The table below lists the change in volume per atom and distance to the site's neighbours of 10 point defects in crystals that contain zinc. All values were calculated with Stillinger-Weber in LAMMPS.

```
crystal	crystal structure	defect	change in volume (%)	mean distance to neighbours (Å)
Zn2TeSe	P3m1	Cd-doped, cell of 36 atoms	0.9	2.661
ZnTe	zinc blende	Hg-doped, cell of 32 atoms	1.1	2.765
ZnCd7Se8	P3m1	Hg-doped, cell of 48 atoms	0.1	2.621
ZnCd2Te2Se	P3m1	S-doped, cell of 24 atoms	-0.9	2.586
Zn2SeS	R3m	Cd-doped, cell of 28 atoms	1.4	2.529
Zn3Cd2Te2Se3	R3m	S-doped, cell of 30 atoms	-0.8	2.432
ZnHgS2	Cm	Se-doped, cell of 36 atoms	0.7	2.512
ZnS	wurtzite	Cd-doped, cell of 36 atoms	1.5	2.483
ZnCdHgS3	Cm	Se-doped, cell of 36 atoms	0.6	2.570
ZnCdTe2	P3m1	Hg-doped, cell of 48 atoms	0.0	2.768
```

There is no clear connection between the distance to the site's neighbours and the change in volume per atom of these crystals.